**Values of elastic constant C11 and transverse speed of sound across crystals that contain copper**

The table lists the elastic constant C11 and transverse speed of sound of 9 crystals that contain copper, calculated with PET-MAD-S 1.6 in UPET.

```
crystal	structure	C11 (GPa)	transverse speed of sound (km/s)
CuAuSnBi	P3m1	115.8	1.5
Cu2NF	P-4m2	129.4	1.3
NaCuSnN2	P-4m2	134.6	2.2
CoCuSeO	R3m	165.6	2.4
Cu3Au	Cu3Au type	170.5	2.0
InCuO2	R-3m	177.2	2.4
Cu2PdO4	I4_1/a	255.5	2.8
TaCu5	P6_322	269.3	2.3
TiCu4Ru	F-43m	298.8	3.1
```

With 3.1 km/s, TiCu4Ru shows the highest transverse speed of sound. Cu2NF shows the lowest, with 1.3 km/s. In most cases, the transverse speed of sound is higher where the elastic constant C11 is higher. TaCu5 departs from this trend: its elastic constant C11 of 269.3 GPa exceeds the 165.6 GPa of CoCuSeO, yet its transverse speed of sound of 2.3 km/s is lower than the 2.4 km/s of CoCuSeO.